# Change in volume per atom and distance to the site's neighbours computed for tellurium-doped crystals that contain bromine

The table lists the change in volume per atom and distance to the site's neighbours of 13 tellurium-doped crystals that contain bromine. All values were calculated with PET-OMat-S in UPET.

| crystal | crystal structure | defect | change in volume (%) | mean distance to neighbours (Å) |
|---|---|---|---|---|
| YBe2BrN2 | P-6m2 | Te-doped, cell of 24 atoms | 1.01 | 2.41 |
| AuBr | Fddd | Te-doped, +2% biaxial strain in the (110) plane, cell of 32 atoms | 0.18 | 2.53 |
| Li4BrCl3 | Cmmm | Te-doped, cell of 32 atoms | 2.93 | 2.75 |
| Mg4AsBr3Cl2 | P-62m | Te-doped, cell of 30 atoms | 1.24 | 2.77 |
| LiCrPBr | P3m1 | Te-doped, cell of 36 atoms | 0.51 | 2.78 |
| Ag3SBr | R3 | Te-doped, cell of 35 atoms | 1.67 | 2.79 |
| Cs2SnI4Br2 | I4/mmm | Te-doped, cell of 36 atoms | 0.07 | 2.86 |
| NaBr | rock salt | Te-doped, cell of 32 atoms | 2.43 | 3.09 |
| Na4PBr | R-3m | Te-doped, cell of 24 atoms | -0.62 | 3.18 |
| Na3BrO | Pm-3m | Te-doped, cell of 40 atoms | 1.64 | 3.22 |
| SrHBr | P4/nmm | Te-doped, cell of 48 atoms | 1.44 | 3.36 |
| CsBr | I4/mmm | Te-doped, −1.5% biaxial strain in the (001) plane, cell of 32 atoms | 0.70 | 3.71 |
| Cs2IBr | I4/mmm | Te-doped, −0.8% biaxial strain in the (001) plane, cell of 32 atoms | 0.94 | 3.88 |

The change in volume per atom varies without a clear dependence on the distance to the site's neighbours. The distance to the site's neighbours is almost identical for Te-doped Na4PBr (3.18 Å) and Te-doped Na3BrO (3.22 Å). The change in volume per atom, by contrast, is -0.62 % for Te-doped Na4PBr and 1.64 % for Te-doped Na3BrO. Across the table, the change in volume per atom is largest for Te-doped Li4BrCl3 and smallest for Te-doped Na4PBr. The two values are 2.93 % and -0.62 %.